**Mean nearest-neighbour distance and density across a set of crystals that contain tungsten**

For 18 crystals that contain tungsten we list here the mean nearest-neighbour distance and density, which were obtained from calculations with PBE, carried out in GPAW 26.7.0.

```
crystal       structure  mean nearest-neighbour distance (Å)  density (g/cm³)
W2B              I4/mcm                               2.3914           16.882
Hf3W3Bi2            R32                               2.7788           15.780
TaNbW2           P4/mmm                               2.8057           15.664
W2CO              P-6m2                               2.2036           15.012
W5N6           P6_3/mcm                               2.1200           14.184
WMoN2              Pnnm                               2.1788           12.654
ZrHfWC            P-6m2                               2.4178           11.702
Hf3Al2WC2          P3m1                               2.3925           10.501
W2MoSiGe5            C2                               2.6295           10.434
TaW3O8             Pmmm                               1.9977           10.406
NbAlW             P-6m2                               2.6916            9.956
W2Mo2Si7Ge         P4mm                               2.6125            8.266
ZrHfTi3W3Si8       Pmm2                               2.6255            7.839
ZrWTe8             P422                               2.8677            7.067
WSi3C4             P3m1                               1.9148            5.879
CsW2Se6           Fd-3m                               2.6839            5.539
WSe3             P4/ncc                               2.3644            5.329
Na7W               Pm-3                               3.0437            2.444
```

Among these crystals the mean nearest-neighbour distance is largest for Na7W, at 3.0437 Å, and smallest for WSi3C4, at 1.9148 Å. No clear connection between the mean nearest-neighbour distance and the density can be made out in this table. With respect to mean nearest-neighbour distance, W2B and WSe3 are almost alike, at 2.3914 Å and 2.3644 Å, yet the density is 16.882 g/cm³ for the one and 5.329 g/cm³ for the other.